Here we have 11 point defects in crystals that contain sulfur, and the table gives their distance to the site's neighbours and change in volume per atom as we calculate them with MACE-MPA-0+D3(BJ) in MACE.

```
crystal,crystal structure,defect,mean distance to neighbours (Å),change in volume (%)
GaInS3,R32,"Al-doped, cell of 30 atoms",2.433,-0.51
Cd2HgS3,I-4m2,"Cu-doped, cell of 30 atoms",2.295,-2.53
ZrSnS4,P3m1,"Sb-doped, cell of 24 atoms",2.867,2.72
ZrS3,P2_1/m,"Br-doped, +2% biaxial strain in the (001) plane, cell of 32 atoms",2.796,0.09
WMoS4,P-6m2,"Cl-doped, cell of 24 atoms",2.487,1.03
MgZnHg2S4,Pmm2,25% As,2.651,2.02
GeS2,P4_2/nmc,"I-doped, cell of 24 atoms",2.714,6.42
WMoSe3S,P3m1,16.7% Nb,2.566,0.43
GaSBr,Pmmn,"Se-doped, cell of 24 atoms",2.425,-0.77
Mo2TeS3,Imm2,"Re-doped, cell of 24 atoms",2.601,0.73
Al4Te2SeS,P3m1,"Ge-doped, cell of 32 atoms",2.502,0.49
```

I-doped GeS2 has the largest change in volume per atom in the table, 6.42 %, and Cu-doped Cd2HgS3 has the smallest, −2.53 %. When the change in volume per atom goes up, the distance to the site's neighbours mostly goes up with it. Not every pair follows it. Cl-doped WMoS4 has a change in volume per atom of 1.03 % and Br-doped ZrS3 one of 0.09 %, but the distance to the site's neighbours of Cl-doped WMoS4 is 2.487 Å, which is smaller than the 2.796 Å of Br-doped ZrS3.